Maximum atomic spin moment and band gap of single layers

We calculated the maximum atomic spin moment and band gap of 14 single layers with r2SCAN+rVV10, using VASP. The results are shown in the table below.

```
crystal    max. spin moment of an atom (μB)  band gap (eV)
NiBr2                                 1.508           1.75
NiH2O2                                1.685           1.78
NiIClO8                               1.687           2.14
CoCl2                                 2.626           1.51
CoH2O2                                2.708           0.00
CrClO                                 2.908           1.55
CrCl3                                 2.955           2.53
CrPS4                                 2.994           1.43
CrCoS2Br2                             3.021           0.70
CrSBr                                 3.054           1.04
FeCl2                                 3.611           0.00
CrH2O2                                3.634           1.08
MnGeTe3                               4.091           0.00
MnPS3                                 4.425           0.87
```

Among these crystals, the maximum atomic spin moment is largest for MnPS3, where it reaches 4.425 μB. It is smallest for NiBr2, at 1.508 μB. There is a tendency in the table: where the band gap is larger, the maximum atomic spin moment is usually smaller. It is a tendency, not a strict law, so some crystals may not follow it. One exception is given by CrH2O2 and CoH2O2, with values of band gap of 1.08 eV and 0.00 eV and values of maximum atomic spin moment of 3.634 μB and 2.708 μB. Here the crystal with the larger band gap, CrH2O2, has the larger maximum atomic spin moment. We find another exception in CrCl3 and NiBr2. Although the band gap is larger for CrCl3 (2.53 eV) than for NiBr2 (1.75 eV), the maximum atomic spin moment of CrCl3, 2.955 μB, is larger than that of NiBr2, which is 1.508 μB. We can split the table into two groups. The 3 crystals that contain nickel have an average maximum atomic spin moment of 1.627 μB, and the other crystals average 3.275 μB.